**Density of states near the Fermi level, surface energy and work function of films with (100) faces**

The table listed the density of states near the Fermi level, surface energy and work function of 12 films with (100) faces, calculated with PBE in SIESTA.

```
crystal          crystal structure    film  DOS within 0.2 eV of the Fermi level (states/eV per atom)  surface energy (J/m²)  work function (eV)
SrHfRu2Ge2(100)             Pmn2_1   8.8 Å                                                       0.62                   1.21               2.859
TaV(100)                      Cmmm   4.8 Å                                                       0.89                   2.59               2.988
TiAg(100)                   P4/nmm   8.7 Å                                                       0.89                   1.74               3.223
W2Mo(100)                     C2/m   4.8 Å                                                       1.86                   4.01               3.446
TiSiGe(100)                   Fdd2   3.7 Å                                                       0.64                   1.62               3.794
ZrHfNbN3(100)               P2_1/m   5.6 Å                                                       0.54                   2.54               4.010
Al2NiPt(100)                Pmn2_1   6.2 Å                                                       0.45                   1.74               4.473
PdPtSi2(100)                Pmn2_1   5.3 Å                                                       0.46                   1.45               4.559
NiSi(100)                     Pnma  10.3 Å                                                       0.41                   2.24               4.646
TiNbO4(100)                   Cmmm  13.4 Å                                                       0.48                   0.62               4.663
CoNiSi4(100)                P4/nmm   7.6 Å                                                       0.42                   1.54               4.800
RuWO4(100)                    Cmmm  13.6 Å                                                       0.59                   1.27               5.501
```

The density of states near the Fermi level ranged from 0.41 states/eV per atom for NiSi(100) to 1.86 states/eV per atom for W2Mo(100). The crystals with the higher density of states near the Fermi level generally had the smaller work function. An exception was RuWO4(100): its density of states near the Fermi level of 0.59 states/eV per atom was higher than the 0.45 states/eV per atom of Al2NiPt(100), yet its work function, 5.501 eV, was larger than that of Al2NiPt(100), 4.473 eV.